### Computed Fermi velocity and density of states near the Fermi level for crystals of three elements

Calculations with r2SCAN, run in the unnamed plane-wave code, supply the Fermi velocity and density of states near the Fermi level of the 16 crystals of three elements in the table. The mean atomic mass does not come from the calculations but follows directly from the formula.

```
crystal     structure  mean Fermi velocity (×10⁵ m/s)  mean atomic mass (u)  DOS within 0.2 eV of the Fermi level (states/eV per atom)
InBP2            R-3m                             9.5                 46.89                                                       0.36
AlCu2Mo        P4/mmm                             6.8                 62.51                                                       0.27
Hg2PBr           R-3m                             6.6                128.01                                                       0.29
TaWSi            P3m1                             6.0                130.96                                                       0.50
TiTaC2          P-4m2                             5.8                 63.21                                                       0.33
TiAlCu2       Heusler                             5.4                 50.49                                                       0.39
TiPdSi2          Pmmm                             4.9                 52.61                                                       0.45
HfTiSi2          Pmmm                             4.9                 70.63                                                       0.45
ZrAgS2            R3m                             4.8                 65.80                                                       0.39
GdYGe2           Amm2                             4.5                 97.85                                                       0.50
LiSc2Ru       Heusler                             4.1                 49.48                                                       0.68
Ru2AsSe          Pmm2                             3.4                 89.01                                                       0.54
TiNbMo           I4mm                             3.2                 78.91                                                       1.33
VRuSi    half-Heusler                             2.4                 60.03                                                       1.43
TaRu2Sn       Heusler                             2.1                125.45                                                       1.14
DyNiSb   half-Heusler                             0.3                114.32                                                       2.44
```

At the top of the range in density of states near the Fermi level stands DyNiSb with 2.44 states/eV per atom. At the bottom stands AlCu2Mo with 0.27 states/eV per atom. On the whole, the density of states near the Fermi level falls as the Fermi velocity rises: where the Fermi velocity is higher, the density of states near the Fermi level is mostly lower. One exception involves TaWSi and ZrAgS2. Although TaWSi has the higher Fermi velocity, with 6.0 ×10⁵ m/s against 4.8 ×10⁵ m/s, its density of states near the Fermi level of 0.50 states/eV per atom is higher than that of ZrAgS2, 0.39 states/eV per atom.